Sodium-doped crystals: change in volume per atom and distance to the site's neighbours

The table lists the change in volume per atom and distance to the site's neighbours of 9 sodium-doped crystals, all calculated with PET-OMat-S+D3(BJ) in UPET.

| crystal | crystal structure | defect | change in volume (%) | mean distance to neighbours (Å) |
|---|---|---|---|---|
| GaN | wurtzite | Na-doped, cell of 36 atoms | 1.9 | 2.21 |
| LiHF2 | R-3m | Na-doped, cell of 64 atoms | 2.3 | 2.22 |
| LiTaO3 | R3c | Na-doped, cell of 40 atoms | 2.1 | 2.32 |
| Ca2Nb2O7 | Fd-3m | Na-doped, cell of 44 atoms | 0.4 | 2.39 |
| MoSe2 | P6_3/mmc | Na-doped, cell of 24 atoms | 1.6 | 2.68 |
| InAs | zinc blende | Na-doped, cell of 32 atoms | 0.4 | 2.71 |
| Mg2IBr3 | P3m1 | Na-doped, cell of 24 atoms | 0.7 | 2.83 |
| MgTe | wurtzite | Na-doped, cell of 36 atoms | 1.0 | 2.93 |
| BaCuSi2P3 | P2_1/m | Na-doped, cell of 42 atoms | -1.2 | 3.24 |

Na-doped BaCuSi2P3 has the largest distance to the site's neighbours in the table, 3.24 Å, and Na-doped GaN has the smallest distance to the site's neighbours, 2.21 Å. Crystals with a larger change in volume per atom mostly have a smaller distance to the site's neighbours. Compare Na-doped MgTe and Na-doped Ca2Nb2O7. The change in volume per atom of Na-doped MgTe is larger, 1.0 % against 0.4 %, but its distance to the site's neighbours is larger: 2.93 Å against 2.39 Å.